The following table holds the band gap and ionisation energy of 6 films that contain gallium. All values come from calculations with WC in SIESTA. Before these calculations, we relax the crystal structures with LDA.

```
crystal          crystal structure                    film  band gap (eV)  ionisation energy (eV)
GaInSbAs(11-20)                R3m                   8.5 Å           0.87                     4.7
Ga3B2N5(110)                     –   8 Å, B at the surface           1.28                     6.0
GaAs(110)                     Pa-3                  12.2 Å           0.27                     4.5
Al2Ga3N5(110)                    –  8 Å, Al at the surface           1.68                     5.3
AlGa2P3(11-20)                P3m1                   7.7 Å           1.16                     5.3
GaN(110)                         –  8 Å, Ga at the surface           1.69                     5.6
```

The band gap is largest for GaN(110), at 1.69 eV, and smallest for GaAs(110), at 0.27 eV. Sorting by band gap, we find that the ionisation energy mostly rises along with it.

Al2Ga3N5(110) departs from this tendency. Its band gap is larger than that of Ga3B2N5(110) (1.68 eV against 1.28 eV), but its ionisation energy is lower (5.3 eV against 6.0 eV). The 3 crystals that contain nitrogen have a mean band gap of 1.55 eV, and the others have one of 0.77 eV.